**Results for crystals that contain iridium: formation energy, density of states near the Fermi level and volume per atom**

For 10 crystals that contain iridium, the formation energy, density of states near the Fermi level and volume per atom were calculated with LDA using SIESTA. The results are tabulated below.

| crystal | structure | formation energy (eV/atom) | DOS within 0.2 eV of the Fermi level (states/eV per atom) | volume per atom (Å³) |
|---|---|---|---|---|
| Hf3IrSi4 | Pm | -0.708 | 0.374 | 15.508 |
| PdPtIr2Si4 | Pm | -0.729 | 0.157 | 14.240 |
| Ti2CuIr | P2_1/m | -0.377 | 0.892 | 14.042 |
| NiPt2IrSi4 | Pm | -0.725 | 0.243 | 13.742 |
| LiIr | WC type | -0.207 | 0.606 | 12.742 |
| NiIr2 | Immm | -0.017 | 1.075 | 12.649 |
| CoIrSi2 | Pmn2_1 | -0.673 | 0.403 | 12.515 |
| AlCuIr | Imma | -0.301 | 0.424 | 12.456 |
| Cu3Ir | P6_3/mmc | 0.168 | 0.893 | 11.754 |
| Mn6NiIr | P4/mmm | -0.062 | 1.297 | 10.578 |

A higher formation energy tended to go with a smaller volume per atom in this table. LiIr and CoIrSi2 were one exception. Although LiIr had the higher formation energy (-0.207 eV/atom, against -0.673 eV/atom for CoIrSi2), its volume per atom of 12.742 Å³ was larger than the 12.515 Å³ of CoIrSi2. At the top of the range for volume per atom stood Hf3IrSi4 with 15.508 Å³, and at the bottom stood Mn6NiIr with 10.578 Å³. For the 4 crystals that contain silicon, the mean volume per atom came to 14.001 Å³. For the remaining crystals it came to 12.370 Å³.